**Maximum gap near the Fermi level and defect formation energy for point defects in crystals that contain tungsten**

The following maximum gap near the Fermi level and defect formation energy of 8 point defects in crystals that contain tungsten come from calculations I ran in GPAW with PBE+D3(BJ).

```
crystal    crystal structure                                                                    defect  max. gap near the Fermi level (eV)  defect formation energy (eV)
W4Se7S                  P3m1                          S-on-Se antisite (site 6 of 7), cell of 36 atoms                                0.74                         -0.60
W4TeSe7                   Cm                                Se vacancy (site 3 of 7), cell of 23 atoms                                0.44                          3.36
WMo3S8                  Pmm2                          W-on-Mo antisite (site 3 of 3), cell of 24 atoms                                0.75                          0.14
WMo2Se3S3                 Cm                                         Cu interstitial, cell of 28 atoms                                0.59                          1.70
WMo3Se4S4               P3m1                          Se-on-S antisite (site 2 of 4), cell of 36 atoms                                0.47                          0.56
WMoS4                  P-3m1                                        S-on-Mo antisite, cell of 48 atoms                                0.28                          5.87
W4SeS7                    Pm                          Se-on-S antisite (site 5 of 7), cell of 24 atoms                                0.82                          0.66
WSe2                P6_3/mmc  W interstitial, −3% biaxial strain in the (0001) plane, cell of 25 atoms                                0.28                          6.21
```

I see a general tendency for the defect formation energy to decrease as the maximum gap near the Fermi level increases. The tendency does not hold for the Se-on-S antisite in W4SeS7 and the S-on-Se antisite in W4Se7S. Although the Se-on-S antisite in W4SeS7 has the larger maximum gap near the Fermi level, 0.82 eV compared with 0.74 eV, its defect formation energy of 0.66 eV is higher than the -0.60 eV of the S-on-Se antisite in W4Se7S. All defects here are neutral. Their energies refer to atoms exchanged with the pure elements.